Calculated band gaps of crystals that contain lead

For 14 crystals that contain lead, the band gaps were calculated with LDA, using VASP 6.6.1, and are summarised in the table. Prior to these calculations, the structures had been relaxed with PBE+D3(BJ). Unlike the other values, the mean atomic mass was not calculated but taken from the formula.

```
crystal     structure  band gap (eV)  mean atomic mass (u)
CdPbSe2         P-6m2          0.000                   119
CdPbS2          P-6m2          0.000                    96
VPbSe3S          P3m1          0.000                    88
CdPbTe2         P-6m2          0.000                   144
Zn3Pb2P2O2     I4/mmm          0.000                    78
SnPbO2           Pmma          0.371                    89
SnPbO2          I-4m2          0.394                    89
ZnPbTeSe          R3m          0.467                   120
SiGePb2N4        P3m1          0.769                    71
ZnPb3O4          I4mm          1.641                    94
PbO              Pbcm          1.895                   112
TiPbCl6            R3          1.896                    58
CaPb3I8         P-3m1          2.460                   140
Ca2SnPbF8        P4mm          3.228                    47
```

For PbO (1.895 eV) and TiPbCl6 (1.896 eV), the band gap is nearly the same, whereas the mean atomic mass is 112 u for the former and 58 u for the latter. A clear connection between the band gap and the mean atomic mass is not apparent in these data. If the table is divided, the 3 crystals that contain cadmium give a mean band gap of 0.000 eV, and the others give 1.193 eV.